Calculations with SevenNet-l3i5 in SevenNet 0.13.0 gave the bulk modulus, transverse speed of sound and shear modulus shown below for 15 crystals that contain sulfur. Unlike the other columns, the mean atomic mass is fixed by the formula alone.

```json
[
  {"crystal": "LaSc2S3 (Immm)", "mean atomic mass (u)": 54.2, "bulk modulus (GPa)": 96, "transverse speed of sound (km/s)": 2.816, "shear modulus (GPa)": 35.2},
  {"crystal": "LaFeSO2 (P4/mmm)", "mean atomic mass (u)": 51.8, "bulk modulus (GPa)": 105, "transverse speed of sound (km/s)": 2.792, "shear modulus (GPa)": 45.4},
  {"crystal": "Ca4Zr4S7O5 (P1)", "mean atomic mass (u)": 41.5, "bulk modulus (GPa)": 61, "transverse speed of sound (km/s)": 2.748, "shear modulus (GPa)": 26.4},
  {"crystal": "Ca2Ir2SO5 (Cm)", "mean atomic mass (u)": 57.7, "bulk modulus (GPa)": 124, "transverse speed of sound (km/s)": 2.642, "shear modulus (GPa)": 52.8},
  {"crystal": "Zn3PbS4 (Pm-3m)", "mean atomic mass (u)": 66.4, "bulk modulus (GPa)": 75, "transverse speed of sound (km/s)": 2.343, "shear modulus (GPa)": 30.9},
  {"crystal": "GdNbS4 (C2/c)", "mean atomic mass (u)": 63.1, "bulk modulus (GPa)": 66, "transverse speed of sound (km/s)": 2.341, "shear modulus (GPa)": 25.6},
  {"crystal": "LiTi2SbS6 (R3)", "mean atomic mass (u)": 41.7, "bulk modulus (GPa)": 50, "transverse speed of sound (km/s)": 2.295, "shear modulus (GPa)": 18.2},
  {"crystal": "LiScTaS4 (P2/m)", "mean atomic mass (u)": 51.6, "bulk modulus (GPa)": 43, "transverse speed of sound (km/s)": 2.252, "shear modulus (GPa)": 22.4},
  {"crystal": "CaIrS2O (Cmcm)", "mean atomic mass (u)": 62.5, "bulk modulus (GPa)": 75, "transverse speed of sound (km/s)": 2.219, "shear modulus (GPa)": 30.2},
  {"crystal": "In2Cu2SeS3 (C2)", "mean atomic mass (u)": 66.5, "bulk modulus (GPa)": 62, "transverse speed of sound (km/s)": 2.036, "shear modulus (GPa)": 20.3},
  {"crystal": "Cu2Pt2Te3S (I4/mmm)", "mean atomic mass (u)": 116.5, "bulk modulus (GPa)": 107, "transverse speed of sound (km/s)": 1.744, "shear modulus (GPa)": 29.5},
  {"crystal": "Cd2SeS (P3m1)", "mean atomic mass (u)": 84.0, "bulk modulus (GPa)": 50, "transverse speed of sound (km/s)": 1.729, "shear modulus (GPa)": 14.8},
  {"crystal": "Pb2SeS (C2/m)", "mean atomic mass (u)": 131.4, "bulk modulus (GPa)": 49, "transverse speed of sound (km/s)": 1.726, "shear modulus (GPa)": 22.8},
  {"crystal": "FeCu3S4 (P-43m)", "mean atomic mass (u)": 46.8, "bulk modulus (GPa)": 34, "transverse speed of sound (km/s)": 1.676, "shear modulus (GPa)": 11.4},
  {"crystal": "Sn4Se7S (C2)", "mean atomic mass (u)": 88.3, "bulk modulus (GPa)": 12, "transverse speed of sound (km/s)": 1.123, "shear modulus (GPa)": 5.4}
]
```

- Ca2Ir2SO5 has the highest bulk modulus in the table, 124 GPa, and Sn4Se7S the lowest, 12 GPa.
- The shear modulus and the bulk modulus tend to rise together. Where the shear modulus is higher, the bulk modulus is mostly higher.
- The tendency does not hold for LiScTaS4 and Cd2SeS. Although LiScTaS4 has the higher shear modulus, 22.4 GPa against 14.8 GPa, its bulk modulus of 43 GPa is lower than the 50 GPa of Cd2SeS.
- The 4 crystals that contain selenium have a mean bulk modulus of 43 GPa. The others average 76 GPa.